This table covers 17 crystals of space group P-3m1. For each crystal it gives elastic constant C33, elastic constant C44 and maximum zone-centre phonon frequency without LO shift, as calculated with SevenNet-0 in SevenNet 0.13.0.

```
crystal     C33 (GPa)  C44 (GPa)  max. phonon at Γ, no LO shift (cm⁻¹)
VWN2            697.9     119.00                                   603
Hf3Mo3C2N4      555.1      76.49                                   588
Co2RuSi6        231.9      29.11                                   369
CoNi2Ge6        135.4      17.27                                   236
Mg2Au3          111.0      14.24                                   235
ScHf2C3         383.6     150.97                                   705
Pb3SeS2          63.4      34.01                                   221
K2CoNiO4        194.5      23.06                                   453
Y2S3             60.6      41.43                                   284
CrWMo2N4        607.4      56.98                                   614
CrPdSb2         169.2      36.58                                   169
AlInCu2O4       451.1      17.09                                   741
GaInCu2O4       380.6      13.66                                   719
Y2O3            174.3      64.96                                   474
Ce2GdO3         224.9      79.15                                   394
Zr2NbCN2        384.2     126.55                                   513
LaLuSc2O6       208.3      72.01                                   717
```

Of the crystals in the table, AlInCu2O4 has the highest maximum zone-centre phonon frequency without LO shift, at 741 cm⁻¹. The lowest maximum zone-centre phonon frequency without LO shift belongs to CrPdSb2, at 169 cm⁻¹. The table shows a tendency. As the maximum zone-centre phonon frequency without LO shift grows, the elastic constant C33 mostly grows as well. Compare LaLuSc2O6 with Zr2NbCN2. The maximum zone-centre phonon frequency without LO shift of LaLuSc2O6 is higher: 717 cm⁻¹ against 513 cm⁻¹. The elastic constant C33 of LaLuSc2O6 is lower: 208.3 GPa against 384.2 GPa.